### Entropy at 298 K, longitudinal speed of sound and lattice parameter a in a set of crystals of the Cu3Au type

This section reports calculated entropy at 298 K, longitudinal speed of sound and lattice parameter a for 14 crystals of the Cu3Au type. All values come from PBEsol calculations carried out in Quantum ESPRESSO.

| crystal | entropy at 298 K (J/(K·mol of atoms)) | longitudinal speed of sound (km/s) | a (Å) |
|---|---|---|---|
| Pd3Pb | 41 | 4.2 | 4.036 |
| LaY3 | 48 | 3.5 | 5.033 |
| ZrRh3 | 33 | 6.0 | 3.905 |
| YIn3 | 44 | 3.7 | 4.564 |
| NaPb3 | 55 | 2.5 | 4.845 |
| ScIn3 | 42 | 3.7 | 4.454 |
| Pt3Sn | 43 | 4.2 | 4.002 |
| LaTl3 | 54 | 2.8 | 4.787 |
| LiAu3 | 39 | 3.4 | 3.983 |
| NbZn3 | 32 | 5.5 | 3.871 |
| CaLa3 | 53 | 2.9 | 5.211 |
| LaIn3 | 47 | 3.7 | 4.704 |
| CdAu3 | 49 | 3.3 | 4.121 |
| LaPb3 | 54 | 2.8 | 4.880 |

- In terms of entropy at 298 K, NaPb3 (55 J/(K·mol of atoms)) and NbZn3 (32 J/(K·mol of atoms)) mark the two ends of the range.
- As a rule, though not without exceptions, the crystals with a higher entropy at 298 K are those with a lower longitudinal speed of sound.
- One departure from the trend involves YIn3 and LiAu3. The entropy at 298 K is 44 J/(K·mol of atoms) for YIn3 and 39 J/(K·mol of atoms) for LiAu3, whereas the longitudinal speed of sound is 3.7 km/s and 3.4 km/s respectively, so the longitudinal speed of sound of YIn3 is higher despite its higher entropy at 298 K.
- The entropy at 298 K increases steadily through the series ScIn3 42 J/(K·mol of atoms), YIn3 44 J/(K·mol of atoms), LaIn3 47 J/(K·mol of atoms), which differs only in one element taken from successive rows of the same group.